Results for crystals with the cubic perovskite structure that contain fluorine: longitudinal speed of sound, formation energy and band gap

This table gives the longitudinal speed of sound, formation energy and band gap of 6 crystals with the cubic perovskite structure that contain fluorine as calculated with r2SCAN in VASP 6.6.1.

```
crystal  longitudinal speed of sound (km/s)  formation energy (eV/atom)  band gap (eV)
KMgF3                                 6.885                      −3.610           8.34
RbMgF3                                5.942                      −3.573           8.34
CsMgF3                                5.230                      −3.482           7.98
MgAgF3                                5.438                      −2.791           2.61
CsCdF3                                4.331                      −2.734           4.08
KCdF3                                 4.920                      −2.680           3.79
```

No crystal here exceeds KMgF3 in longitudinal speed of sound, which reaches 6.885 km/s, and none falls below CsCdF3, which comes to 4.331 km/s. Crystals with a higher formation energy tend to have a lower longitudinal speed of sound. The formation energy of MgAgF3 is higher than that of CsMgF3, −2.791 eV/atom compared with −3.482 eV/atom, and still its longitudinal speed of sound is higher: 5.438 km/s for MgAgF3, 5.230 km/s for CsMgF3. Moving one element down its group gives the series KMgF3 6.885 km/s, RbMgF3 5.942 km/s, CsMgF3 5.230 km/s, and the longitudinal speed of sound falls throughout.